## Calculated layer spacing, ionisation energy and electron affinity of sheets that contain lead

Here are 6 sheets that contain lead, each with its layer spacing, ionisation energy and electron affinity as calculated with LDA in SIESTA 5.4.2.

| crystal | form | layer spacing (Å) | ionisation energy (eV) | electron affinity (eV) |
|---|---|---|---|---|
| PbF4 | 3 layers | 3.716 | 10.8 | 9.12 |
| PbBi2Te4 | 2 layers | 13.766 | 5.1 | 4.57 |
| PbI2 | parallel, I over a deeper I | 6.796 | 6.1 | 3.76 |
| PbSe | 3 layers | 5.854 | 4.6 | 3.68 |
| PbSeO3 | 2 layers | 4.099 | 6.0 | 3.03 |
| SnPb2O3 | 2 layers | 4.830 | 4.0 | 2.93 |

The ionisation energy mostly goes up with the electron affinity. PbBi2Te4 and PbI2 go against this. PbBi2Te4 has the larger electron affinity (4.57 eV against 3.76 eV), yet its ionisation energy is lower (5.1 eV against 6.1 eV). The largest electron affinity belongs to PbF4 (9.12 eV), the smallest electron affinity to SnPb2O3 (2.93 eV).